# Lattice parameter a and formation energy for crystals with the rock-salt structure

Listed below are 8 crystals with the rock-salt structure with their lattice parameter a and formation energy, all calculated with SevenNet-0 in SevenNet.

```
crystal   a (Å)  formation energy (eV/atom)
YBi      6.3395                       -0.92
ErAs     5.7730                       -1.51
TiTe     5.5917                       -0.51
ZrN      4.6158                       -1.71
CoSi     4.5970                       -0.10
HfN      4.5373                       -1.78
TiN      4.2531                       -1.80
NiH      3.7083                       -0.08
```

Between formation energy and lattice parameter a, the table shows no evident link. Among all entries, NiH shows the highest formation energy (-0.08 eV/atom) and TiN the lowest (-1.80 eV/atom). Averaged over the 3 crystals that contain nitrogen, the formation energy is -1.76 eV/atom. For the rest, it is -0.62 eV/atom.